# Computed distance to the site's neighbours and maximum gap near the Fermi level of point defects in crystals that contain magnesium

Calculations with PBEsol in Quantum ESPRESSO 7.5 were carried out for 16 point defects in crystals that contain magnesium. The table lists the resulting distance to the site's neighbours and maximum gap near the Fermi level.

<table>
<tr><th>crystal</th><th>crystal structure</th><th>defect</th><th>mean distance to neighbours (Å)</th><th>max. gap near the Fermi level (eV)</th></tr>
<tr><td>MgGeN2</td><td>P3m1</td><td>Sb-doped, +2% biaxial strain in the (0001) plane, cell of 36 atoms</td><td>1.9343</td><td>0.2</td></tr>
<tr><td>Mg2VBr6</td><td>P-31m</td><td>Zn-doped, cell of 27 atoms</td><td>2.6156</td><td>0.7</td></tr>
<tr><td>MgZn4O5</td><td>Cm</td><td>20% N</td><td>1.9501</td><td>0.8</td></tr>
<tr><td>MgZnCdO3</td><td>Cm</td><td>16.7% La</td><td>2.2741</td><td>0.8</td></tr>
<tr><td>MgZn2CdO4</td><td>Pm</td><td>B-doped, cell of 32 atoms</td><td>1.5245</td><td>0.9</td></tr>
<tr><td>MgZn5O6</td><td>R3</td><td>8.33% Cl</td><td>2.4422</td><td>1.0</td></tr>
<tr><td>Mg2AsCl</td><td>P3m1</td><td>S-doped, −1.2% biaxial strain in the (0001) plane, cell of 36 atoms</td><td>2.4082</td><td>1.1</td></tr>
<tr><td>Mg2C3</td><td>Pnnm</td><td>8.33% O</td><td>1.9602</td><td>1.4</td></tr>
<tr><td>MgZnO2</td><td>Pmn2_1</td><td>25% Al, +2% biaxial strain in the (001) plane</td><td>1.8218</td><td>1.5</td></tr>
<tr><td>Mg3ZnO4</td><td>Cm</td><td>16.7% Al, −1.5% biaxial strain in the (11-20) plane</td><td>1.8275</td><td>1.5</td></tr>
<tr><td>MgNb2O6</td><td>P-42_1m</td><td>W-doped, cell of 36 atoms</td><td>1.9474</td><td>2.3</td></tr>
<tr><td>MgO</td><td>rock salt</td><td>12.5% Ga</td><td>2.1815</td><td>2.8</td></tr>
<tr><td>MgH2O2</td><td>–</td><td>Cd-doped, sheet, cell of 35 atoms</td><td>2.2870</td><td>2.9</td></tr>
<tr><td>MgZnAl4O8</td><td>F-43m</td><td>Cl-doped, cell of 28 atoms</td><td>2.3785</td><td>3.9</td></tr>
<tr><td>Cs2MgZnF6</td><td>Fm-3m</td><td>Sb-doped, cell of 40 atoms</td><td>2.3455</td><td>4.7</td></tr>
<tr><td>MgF2</td><td>rutile</td><td>25% O, −2.4% biaxial strain in the (001) plane</td><td>2.0114</td><td>4.9</td></tr>
</table>

The data showed no consistent trend between the distance to the site's neighbours and the maximum gap near the Fermi level. The distance to the site's neighbours ranged from 1.5245 Å for B-doped MgZn2CdO4 to 2.6156 Å for Zn-doped Mg2VBr6. Sb-doped MgGeN2 and W-doped MgNb2O6 had nearly the same distance to the site's neighbours (1.9343 Å and 1.9474 Å) but clearly different maximum gap near the Fermi level: 0.2 eV against 2.3 eV.